My calculations with SCAN+rVV10 in VASP gave the density, Fermi velocity and lattice parameter a of the 7 crystals of space group P4/mmm that contain platinum shown in the table.

```
crystal	density (g/cm³)	mean Fermi velocity (×10⁵ m/s)	a (Å)
FePt	15.5	5.74	2.6890
CoPt	16.4	4.85	2.6363
PtRu	17.7	5.47	2.6841
MgNbPt2	13.8	6.60	2.8392
Pt3Ru	19.9	4.19	2.7115
AlPt	13.3	10.56	3.0011
MgTaPt2	16.2	7.13	2.8297
```

As far as I can see, the lattice parameter a tends to be larger where the Fermi velocity is higher, with some exceptions. I noticed at least one case that does not fit. With 5.47 ×10⁵ m/s, the Fermi velocity of PtRu is higher than the 4.19 ×10⁵ m/s of Pt3Ru, but the lattice parameter a of PtRu is smaller, at 2.6841 Å against 2.7115 Å. At the top of the range for lattice parameter a is AlPt with 3.0011 Å, and at the bottom is CoPt with 2.6363 Å.